### Density of states near the Fermi level, mean nearest-neighbour distance and work function for a set of films with (001) faces

For 17 films with (001) faces, the density of states near the Fermi level, mean nearest-neighbour distance and work function given below were obtained from PBEsol calculations carried out in VASP.

```
crystal         crystal structure                     film  DOS within 0.2 eV of the Fermi level (states/eV per atom)  mean nearest-neighbour distance (Å)  work function (eV)
Ni3Bi4(001)                  C2/m                    5.4 Å                                                      0.540                               2.6180                3.96
MgAl(001)                    P2/m                   15.1 Å                                                      0.389                               2.8750                3.75
Fe(001)                       fcc                    3.6 Å                                                      0.893                               2.4058                4.84
GaP(001)                rock salt                   12.7 Å                                                      0.591                               2.4985                4.80
Hf3Nb2C5(001)                   –  12 Å, Nb at the surface                                                      0.168                               2.1745                3.79
Al2Cu(001)                   Immm                    8.3 Å                                                      0.274                               2.6556                4.17
Y2Al3BiAs(001)                  –  14 Å, Bi at the surface                                                      0.350                               2.7972                3.86
Ba2RuO4(001)               I4/mmm                   20.0 Å                                                      0.575                               2.1978                2.07
Pt(001)                       fcc                    9.8 Å                                                      1.770                               2.7386                5.77
Ag(001)                       fcc                   14.2 Å                                                      0.241                               2.8520                4.44
Co(001)                       fcc                   19.3 Å                                                      1.145                               2.4277                4.77
Al2Ni(001)                   Immm                   12.0 Å                                                      0.495                               2.5374                4.17
NiRuMo(001)                  C2/m                   18.0 Å                                                      1.075                               2.5329                4.90
WMo2Si6(001)                 Immm                    4.8 Å                                                      0.813                               2.5372                4.82
Nb2Sn3O10(001)                  –   8 Å, Nb at the surface                                                      0.276                               1.9616                3.71
Al5Co(001)                   P2/m                    6.5 Å                                                      0.590                               2.6029                4.17
Zn2Al3(001)                  Immm                   14.1 Å                                                      0.345                               2.7492                4.14
```

No crystal in the table exceeds the density of states near the Fermi level of Pt(001) (1.770 states/eV per atom), and none falls below that of Hf3Nb2C5(001) (0.168 states/eV per atom). Work function and density of states near the Fermi level are positively correlated in this set: crystals whose work function is larger mostly have a higher density of states near the Fermi level. Ag(001) and Ba2RuO4(001) run counter to this tendency. With 4.44 eV, Ag(001) has a larger work function than Ba2RuO4(001) with 2.07 eV, but a lower density of states near the Fermi level: 0.241 states/eV per atom compared with 0.575 states/eV per atom.